Computed mean nearest-neighbour distance and minimum direct gap of crystals of space group F-43m

The following mean nearest-neighbour distance and minimum direct gap of 10 crystals of space group F-43m were calculated with GPAW 26.7.0 at the SCAN level.

```
crystal,mean nearest-neighbour distance (Å),minimum direct gap (eV)
ZrSiO4,1.68,5.4
CsKNiF6,2.05,2.8
CsKPdF6,2.17,2.9
MgZrTlIr,2.85,1.4
TiSiO4,1.65,4.8
SnSiO4,1.66,3.8
MgZrInIr,2.84,1.5
TiAlIrRu,2.61,0.7
SiGeO4,1.63,4.9
CsKPtF6,2.18,3.5
```

Among these crystals, the largest mean nearest-neighbour distance belongs to MgZrTlIr and the smallest mean nearest-neighbour distance to SiGeO4. Where the minimum direct gap is larger, the mean nearest-neighbour distance is mostly smaller.

The tendency does not hold for ZrSiO4 and TiSiO4. With a larger minimum direct gap (5.4 eV against 4.8 eV), ZrSiO4 still has a larger mean nearest-neighbour distance (1.68 Å against 1.65 Å). The comparison of CsKPtF6 with CsKNiF6 gives one more exception. Although CsKPtF6 has the larger minimum direct gap of the two, 3.5 eV against 2.8 eV, its mean nearest-neighbour distance of 2.18 Å is larger than the 2.05 Å found for CsKNiF6. The mean nearest-neighbour distance increases steadily through CsKNiF6 2.05 Å, CsKPdF6 2.17 Å, CsKPtF6 2.18 Å, where a single element descends its group.